### Results for crystals of space group R3m that contain germanium: lattice parameter a, density and band gap

For this sheet I ran optB88-vdW calculations in VASP 6.6.1 on 6 crystals of space group R3m that contain germanium. The table gives the resulting lattice parameter a, density and band gap. Unlike the other columns, the mean atomic mass comes from the formula and not from any calculation.

| crystal | a (Å) | mean atomic mass (u) | density (g/cm³) | band gap (eV) |
|---|---|---|---|---|
| GeSiC2 | 3.1864 | 31 | 4.33 | 0.50 |
| Si3Ge | 3.9096 | 39 | 3.08 | 0.63 |
| Sc2GeTe4 | 4.1080 | 96 | 5.32 | 0.00 |
| GeSb2Te4 | 4.3174 | 118 | 6.11 | 0.27 |
| In2GeTe4 | 4.2614 | 116 | 6.23 | 0.00 |
| GeBi2Te4 | 4.3554 | 143 | 6.95 | 0.36 |

The lattice parameter a is largest for GeBi2Te4, with 4.3554 Å, and smallest for GeSiC2, with 3.1864 Å. I find that the order by lattice parameter a and the order by mean atomic mass agree for every crystal in the table.